This table collects calculated mean nearest-neighbour distance and band gap for 10 crystals that contain scandium, obtained with PBEsol as implemented in SIESTA 5.4.2.

```json
[
  {"crystal": "La2LuScO6 (Pm)", "mean nearest-neighbour distance (Å)": 2.13, "band gap (eV)": 3.44},
  {"crystal": "ScCo2Si2 (I4/mmm)", "mean nearest-neighbour distance (Å)": 2.36, "band gap (eV)": 0.00},
  {"crystal": "YScInN3 (Cmcm)", "mean nearest-neighbour distance (Å)": 2.27, "band gap (eV)": 0.83},
  {"crystal": "Lu3Sc2N5 (R-3m)", "mean nearest-neighbour distance (Å)": 2.30, "band gap (eV)": 0.00},
  {"crystal": "ScAlCO (P6_3mc)", "mean nearest-neighbour distance (Å)": 1.96, "band gap (eV)": 1.19},
  {"crystal": "ScInCu2 (Heusler)", "mean nearest-neighbour distance (Å)": 2.74, "band gap (eV)": 0.00},
  {"crystal": "ScAuSn (half-Heusler)", "mean nearest-neighbour distance (Å)": 2.79, "band gap (eV)": 0.15},
  {"crystal": "LaScAu2O4 (C2/m)", "mean nearest-neighbour distance (Å)": 2.07, "band gap (eV)": 2.28},
  {"crystal": "ScCuSi (P-62m)", "mean nearest-neighbour distance (Å)": 2.55, "band gap (eV)": 0.00},
  {"crystal": "ScAlAg2 (Heusler)", "mean nearest-neighbour distance (Å)": 2.82, "band gap (eV)": 0.00}
]
```

For mean nearest-neighbour distance, the extremes are ScAlAg2 with 2.82 Å and ScAlCO with 1.96 Å. In general, a larger band gap goes with a smaller mean nearest-neighbour distance in this table, though not in every case. One case against the tendency: ScAuSn, with a larger band gap than ScCo2Si2 (0.15 eV against 0.00 eV), has a mean nearest-neighbour distance of 2.79 Å, which is larger than the 2.36 Å of ScCo2Si2.